For 6 crystals that contain magnesium, the density, mean nearest-neighbour distance and band gap were calculated with HSE12, using the unnamed code. The results are given in the table below.

| crystal | density (g/cm³) | mean nearest-neighbour distance (Å) | band gap (eV) |
|---|---|---|---|
| Mg2VO3 (C2/m) | 4.322 | 2.0886 | 3.47 |
| Mg6TeSe5 (C2/m) | 4.341 | 2.7027 | 2.46 |
| MgSe (rock salt) | 4.214 | 2.7301 | 2.97 |
| Mg3Te2Se (Immm) | 4.670 | 2.8256 | 1.38 |
| Mg6Te5Se (C2/m) | 4.763 | 2.8550 | 1.42 |
| MgTe (rock salt) | 4.849 | 2.9628 | 1.31 |

On the whole, a larger band gap goes together with a smaller mean nearest-neighbour distance in this table. The tendency does not hold for every pair. For MgSe, the band gap is larger than for Mg6TeSe5 (2.97 eV and 2.46 eV), but the mean nearest-neighbour distance is larger (2.7301 Å and 2.7027 Å). Among these crystals, the mean nearest-neighbour distance of MgTe is the largest, at 2.9628 Å. That of Mg2VO3 is the smallest, at 2.0886 Å.